Calculated formation energy and volume per atom for crystals that contain tantalum

Listed here are 9 crystals that contain tantalum together with their formation energy and volume per atom. The values were computed with PBE+D3(BJ) in the unnamed code.

```
crystal               formation energy (eV/atom)  volume per atom (Å³)
ScTaAs2Cl2 (P2/m)                        -0.7747                20.430
TaO2 (P6_3/mmc)                          -2.2839                12.470
HfTaTe2Se2 (Cm)                          -0.7601                24.685
TaSnTe2Se2 (Cm)                          -0.3309                25.646
TaMo2SnSe6S2 (P-6m2)                     -0.5632                20.599
Ta3MoSeS7 (P3m1)                         -1.0766                18.796
Li2TaNbN2Cl2 (P-6m2)                     -0.9622                12.686
Ta2Mo2Te3S5 (Cm)                         -0.7656                20.324
YTaTe2Se2 (P-6m2)                        -0.7233                26.195
```

In general, the formation energy is higher where the volume per atom is larger. Compared with Ta2Mo2Te3S5, ScTaAs2Cl2 has a larger volume per atom, 20.430 Å³ against 20.324 Å³. Its formation energy, however, is lower: -0.7747 eV/atom against -0.7656 eV/atom. The highest formation energy in the table is that of TaSnTe2Se2, at -0.3309 eV/atom, and the lowest is that of TaO2, at -2.2839 eV/atom.